Using r2SCAN in the unnamed code, we calculated the mean nearest-neighbour distance and density of states near the Fermi level of 15 crystals of three elements, and the results are listed below. Unlike the other columns, the mean atomic mass comes straight from the formula rather than from the calculations.

```
crystal   structure  mean nearest-neighbour distance (Å)  mean atomic mass (u)  DOS within 0.2 eV of the Fermi level (states/eV per atom)
NbGeO4         Cmmm                               1.9111                  38.3                                                       0.22
NiAgO2     P6_3/mmc                               1.9823                  49.6                                                       0.41
CrReS6         P4/m                               2.1610                  53.8                                                       0.42
Hf2NbO6       P-3m1                               2.1722                  60.7                                                       0.69
Hf3TaC4       Pm-3m                               2.2943                  95.6                                                       0.18
Ga3Sb2P        P3m1                               2.5042                  80.6                                                       0.03
TaAlNi2     Heusler                               2.5700                  81.3                                                       0.55
Zr2AlSi2       Immm                               2.5792                  53.1                                                       0.42
Y3MgO         Pm-3m                               2.6176                  61.4                                                       0.45
Zn4TeSe3      Pm-3m                               2.7163                  78.3                                                       0.33
NbVMo2        F-43m                               2.7223                  83.9                                                       0.73
Hf2GeSn         R3m                               2.7613                 137.1                                                       0.41
La2InNi2     P4/mbm                               2.7971                 102.0                                                       0.66
LaTiPt2     Heusler                               2.9872                 144.2                                                       0.99
In4BiSb3       I4mm                               2.9947                 129.2                                                       0.31
```

On the whole, mean atomic mass and mean nearest-neighbour distance go together here: where the mean atomic mass is higher, the mean nearest-neighbour distance is usually larger too. Counterexample: Hf3TaC4, mean atomic mass 95.6 u, mean nearest-neighbour distance 2.2943 Å, against Y3MgO, mean atomic mass 61.4 u, mean nearest-neighbour distance 2.6176 Å. The mean atomic mass is higher for Hf3TaC4, the mean nearest-neighbour distance smaller. Hf2NbO6 also breaks the pattern relative to Zr2AlSi2. With 60.7 u, its mean atomic mass is higher than the 53.1 u of Zr2AlSi2, while its mean nearest-neighbour distance is smaller, at 2.1722 Å compared with 2.5792 Å. The mean atomic mass of Hf2NbO6 is 60.7 u, almost the same as the 61.4 u of Y3MgO. Their mean nearest-neighbour distance values are clearly apart, though, at 2.1722 Å and 2.6176 Å.